Calculations with r2SCAN in the unnamed plane-wave code yielded the density, volume per atom and shear modulus of 16 crystals that contain iridium, which are listed below.

| crystal | structure | density (g/cm³) | volume per atom (Å³) | shear modulus (GPa) |
|---|---|---|---|---|
| TaIr5 | C2/m | 21.5 | 14.685 | 204.2 |
| AlIr2W | P4/mmm | 17.5 | 14.139 | 180.2 |
| PdIr3 | Cu3Au type | 19.8 | 14.347 | 149.7 |
| CuIr3 | P-6m2 | 19.4 | 13.731 | 130.0 |
| IrP3 | Im-3 | 7.3 | 16.261 | 127.6 |
| LiCoIrSi | F-43m | 10.8 | 11.049 | 125.2 |
| TiIr2W | P4/mmm | 17.2 | 14.893 | 123.5 |
| TiAlIrRu | P4mm | 10.9 | 13.975 | 119.0 |
| Al2RhIr | P4/mmm | 10.9 | 13.299 | 113.0 |
| IrAs3 | Im-3 | 9.0 | 19.291 | 97.4 |
| Nb6AlIr | Pm-3 | 9.4 | 17.185 | 95.4 |
| IrGe | C2/m | 13.7 | 16.026 | 92.8 |
| TiAlIr | I4mm | 9.9 | 14.861 | 85.1 |
| Co2IrSn3 | Cmmm | 10.4 | 17.733 | 81.2 |
| IrSb3 | Im-3 | 9.1 | 25.357 | 68.9 |
| IrBi3 | Im-3 | 11.8 | 28.752 | 46.8 |

As a rule, though not without exceptions, crystals whose volume per atom is larger have a lower shear modulus. An exception is TaIr5: its volume per atom (14.685 Å³) is larger than that of LiCoIrSi (11.049 Å³), yet its shear modulus (204.2 GPa) is higher than that of LiCoIrSi (125.2 GPa). Comparable values of the volume per atom (14.685 Å³ for TaIr5, 14.861 Å³ for TiAlIr) are accompanied by distinctly different values of the shear modulus (204.2 GPa and 85.1 GPa). Down the group, the shear modulus decreases at each step: IrP3 127.6 GPa, IrAs3 97.4 GPa, IrSb3 68.9 GPa, IrBi3 46.8 GPa.